### Films that contain tellurium: band gap and ionisation energy

Here are band gap and ionisation energy for 6 films that contain tellurium. None of these are measured. They were calculated with rev-vdW-DF2 in CP2K. Geometry: relaxed with PBE before the calculations shown here.

| crystal | crystal structure | film | band gap (eV) | ionisation energy (eV) |
|---|---|---|---|---|
| ReMoTe2S2(110) | Imm2 | 10.2 Å | 0.2 | 4.73 |
| InTe(101) | I4/mcm | 5.5 Å | 0.4 | 4.74 |
| Rb2NiTe2(010) | Immm | 8.2 Å | 0.5 | 3.55 |
| InAuTeSe(11-20) | R3m | 9.1 Å | 0.6 | 5.30 |
| Ge3TeSeS(010) | Cm | 6.0 Å | 0.6 | 5.18 |
| Cd3TeS2(11-20) | P-3m1 | 4.0 Å | 2.0 | 5.77 |

As a rule, a larger band gap comes with a higher ionisation energy. The rule is not strict. The tendency does not hold for Rb2NiTe2(010) and ReMoTe2S2(110). The band gap is 0.5 eV for Rb2NiTe2(010) and 0.2 eV for ReMoTe2S2(110). The ionisation energy is 3.55 eV for Rb2NiTe2(010) and 4.73 eV for ReMoTe2S2(110), so lower for Rb2NiTe2(010). The largest band gap in the table belongs to Cd3TeS2(11-20). The smallest belongs to ReMoTe2S2(110).